Calculations with PBE+SOC, carried out in FLEUR, provide the density of states near the Fermi level and Fermi velocity of the 8 crystals with the hcp structure listed in the table below. The calculations were performed on crystal structures that had first been relaxed with PBEsol.

```
crystal  DOS within 0.2 eV of the Fermi level (states/eV per atom)  mean Fermi velocity (×10⁵ m/s)
Os                                                            0.59                            7.60
Cd                                                            0.29                           11.90
Sc                                                            1.94                            2.35
Zn                                                            0.18                           14.57
Nb                                                            1.36                            4.77
Ru                                                            0.81                            6.51
Ti                                                            1.03                            2.59
V                                                             1.71                            3.23
```

The highest density of states near the Fermi level in the table belongs to Sc, at 1.94 states/eV per atom, while the lowest is that of Zn, at 0.18 states/eV per atom. As a general tendency, rather than a rule, the crystals with a higher Fermi velocity are those with a lower density of states near the Fermi level. The tendency does not hold for Nb and Ti. The Fermi velocity is 4.77 ×10⁵ m/s for Nb and 2.59 ×10⁵ m/s for Ti, but the density of states near the Fermi level of Nb, 1.36 states/eV per atom, is higher than the 1.03 states/eV per atom of Ti.